Calculations with VASP at the r2SCAN+rVV10 level supply the mean nearest-neighbour distance, density and band gap of the 15 crystals of space group R-3 assembled in the table. Only the mean atomic mass is independent of the calculations, being determined by the formula alone.

| crystal | mean nearest-neighbour distance (Å) | density (g/cm³) | mean atomic mass (u) | band gap (eV) |
|---|---|---|---|---|
| MgSiO3 | 1.81 | 3.83 | 20 | 7.127 |
| CaCdC2O6 | 1.50 | 3.84 | 27 | 4.243 |
| Li2NbSbO6 | 1.96 | 5.13 | 32 | 3.267 |
| CrSiS3 | 2.21 | 3.10 | 35 | 1.209 |
| CrCl3 | 2.34 | 3.00 | 40 | 2.352 |
| Mn3WO6 | 1.97 | 6.33 | 44 | 1.014 |
| La2AlGaO6 | 2.02 | 6.94 | 47 | 4.728 |
| CdHgC2S6 | 1.90 | 4.36 | 53 | 0.469 |
| Sn2O3 | 2.08 | 5.66 | 57 | 2.606 |
| CrSiSe3 | 2.34 | 4.77 | 63 | 1.130 |
| FePSe3 | 2.27 | 5.37 | 65 | 0.559 |
| NiPSe3 | 2.27 | 5.06 | 65 | 1.228 |
| MgAsSe3 | 2.40 | 4.50 | 67 | 1.736 |
| NaMo6Se8 | 2.55 | 6.53 | 82 | 0.000 |
| LaI3 | 3.17 | 4.53 | 130 | 3.250 |

The largest mean nearest-neighbour distance in the set belongs to LaI3 (3.17 Å), and the smallest to CaCdC2O6 (1.50 Å). Taken together, the entries show the mean nearest-neighbour distance growing with the mean atomic mass in most cases, so that a higher mean atomic mass mostly goes with a larger mean nearest-neighbour distance.

One departure from the trend concerns CdHgC2S6 and CrSiS3. Although the mean atomic mass of CdHgC2S6 is higher, at 53 u compared with 35 u, its mean nearest-neighbour distance is smaller, 1.90 Å against 2.21 Å. The comparison of Sn2O3 with CrCl3 also breaks the pattern: with 57 u against 40 u, Sn2O3 has the higher mean atomic mass of the two, while its mean nearest-neighbour distance (2.08 Å) is smaller than that of CrCl3 (2.34 Å).